Crystals of space group Fm-3m that contain fluorine: maximum atomic spin moment, elastic constant C44 and Young's modulus

The table lists 9 crystals of space group Fm-3m that contain fluorine with their maximum atomic spin moment, elastic constant C44 and Young's modulus. We calculate all values with PBE in VASP.

```
crystal    max. spin moment of an atom (μB)  C44 (GPa)  Young's modulus (GPa)
Rb2CrAgF6                             2.818         14                   40.5
Cs2NaCrF6                             2.809         23                   44.6
Rb2KCrF6                              2.808          9                   40.7
Rb2NaCrF6                             2.805         23                   58.1
K2NaCrF6                              2.801         21                   63.5
ZrVF6                                 2.591         13                   88.7
HfNiF6                                1.741         19                   95.5
ZrNiF6                                1.735         17                   92.3
TiNiF6                                1.728         21                  103.1
```

Crystals with a larger maximum atomic spin moment mostly have a lower Young's modulus. Rb2KCrF6 has a maximum atomic spin moment of 2.808 μB and a Young's modulus of 40.7 GPa. Cs2NaCrF6 has a larger maximum atomic spin moment, 2.809 μB. Its Young's modulus, 44.6 GPa, is nonetheless higher. This pair goes against the trend.